# Table of mean nearest-neighbour distance and density for crystals of space group C2/m that contain phosphorus

The table lists 6 crystals of space group C2/m that contain phosphorus together with their mean nearest-neighbour distance and density, calculated with PBE in VASP.

```json
[
  {"crystal": "Co3Bi2P2", "mean nearest-neighbour distance (Å)": 2.333, "density (g/cm³)": 8.823},
  {"crystal": "LaYRu4P4", "mean nearest-neighbour distance (Å)": 2.500, "density (g/cm³)": 7.643},
  {"crystal": "Ga6SbPS4", "mean nearest-neighbour distance (Å)": 2.548, "density (g/cm³)": 4.972},
  {"crystal": "Ga6SbPSe4", "mean nearest-neighbour distance (Å)": 2.650, "density (g/cm³)": 5.829},
  {"crystal": "Ga6SbPTe4", "mean nearest-neighbour distance (Å)": 2.773, "density (g/cm³)": 6.204},
  {"crystal": "K8LiAlP4", "mean nearest-neighbour distance (Å)": 2.837, "density (g/cm³)": 1.538}
]
```

Crystals with a larger mean nearest-neighbour distance tend to have a lower density. Of Ga6SbPTe4 and Ga6SbPS4, it is Ga6SbPTe4 that has the larger mean nearest-neighbour distance (2.773 Å, against 2.548 Å for Ga6SbPS4). Its density, however, is higher: 6.204 g/cm³ against 4.972 g/cm³. Along Ga6SbPS4 2.548 Å, Ga6SbPSe4 2.650 Å, Ga6SbPTe4 2.773 Å, where only one element changes by descending one group of the periodic table, the mean nearest-neighbour distance increases at every step. Measured volumes are usually a little smaller than those from PBE, and measured densities accordingly a little higher.